Each row of the table is one of 18 crystals that contain molybdenum. The columns give the net spin moment per atom and density. All entries were obtained with PBE in the unnamed code.

| crystal | structure | net moment per atom (μB) | density (g/cm³) |
|---|---|---|---|
| TiMoN2 | P-6m2 | 0.0 | 7.178 |
| TiMoN2 | P-3m1 | 0.1 | 7.175 |
| VMoO5 | Amm2 | 0.1 | 4.293 |
| K4PtMoF12 | R-3m | 0.1 | 3.546 |
| La2MoN2O2 | P-6m2 | 0.2 | 6.698 |
| CrW4MoN6 | P1 | 0.2 | 13.261 |
| TaCo8NiMo2 | Pmm2 | 0.2 | 10.625 |
| Co3Mo | P6_3/mmc | 0.2 | 9.835 |
| Cs2NaMoF6 | Fm-3m | 0.3 | 4.545 |
| K3MoI6 | Fm-3m | 0.3 | 3.489 |
| TaV2MoO8 | Cm | 0.4 | 5.494 |
| NbCo8Mo3 | P-4m2 | 0.5 | 9.617 |
| NbCo4Mo | F-43m | 0.5 | 9.451 |
| Ru3Mo | Fm-3m | 0.6 | 11.272 |
| Cr3MoO8 | Pm | 0.6 | 4.701 |
| MnMoO4 | P2/c | 0.8 | 5.192 |
| Fe3Mo3Sn2 | P-6m2 | 0.9 | 9.015 |
| Fe2Ni2Mo | C2/m | 1.0 | 8.869 |

The highest density in the table belongs to CrW4MoN6, with 13.261 g/cm³. The lowest belongs to K3MoI6, with 3.489 g/cm³. The net spin moment per atom and the density show no clear relation in this table. The 4 crystals that contain cobalt have a mean density of 9.882 g/cm³. The others have a mean of 6.766 g/cm³. The results do not establish that all of these crystals can be made. Several may exist only on paper.